Listed are 12 crystals of three elements with their bulk modulus, density and Debye temperature, each calculated with LDA in CP2K. Densities calculated with LDA are usually slightly too high, since the volumes are slightly smaller than measured.

```
crystal	structure	bulk modulus (GPa)	density (g/cm³)	elastic Debye temperature (K)
Cd4Te3Se	Amm2	47	5.91	169.60
GaIn2Sb3	I-4m2	49	5.80	216.92
Ga3InSb4	P-43m	53	5.75	242.92
CdGeAs2	I-42d	65	5.71	268.85
Ga2SbP	P-4m2	69	5.16	329.35
Al2InAs3	Imm2	69	4.56	329.46
Ga2AsP	R3m	81	4.87	387.46
Sc3PbB	Pm-3m	89	6.14	427.64
Sc3InB	Pm-3m	87	4.50	437.60
MgSiP2	I-42d	78	2.33	476.43
Cr3InN	Pm-3m	264	8.35	588.83
TiNiSi	half-Heusler	186	5.50	610.30
```

At the extremes of Debye temperature stand TiNiSi with 610.30 K and Cd4Te3Se with 169.60 K. Crystals with a higher bulk modulus tend to have a higher Debye temperature as well. A counterexample is Sc3PbB, whose bulk modulus of 89 GPa is higher than the 78 GPa of MgSiP2, while its Debye temperature, 427.64 K, is lower than the 476.43 K found for MgSiP2. Averaged over the 3 crystals that contain antimony, the Debye temperature is 263.06 K, against 410.69 K for the rest.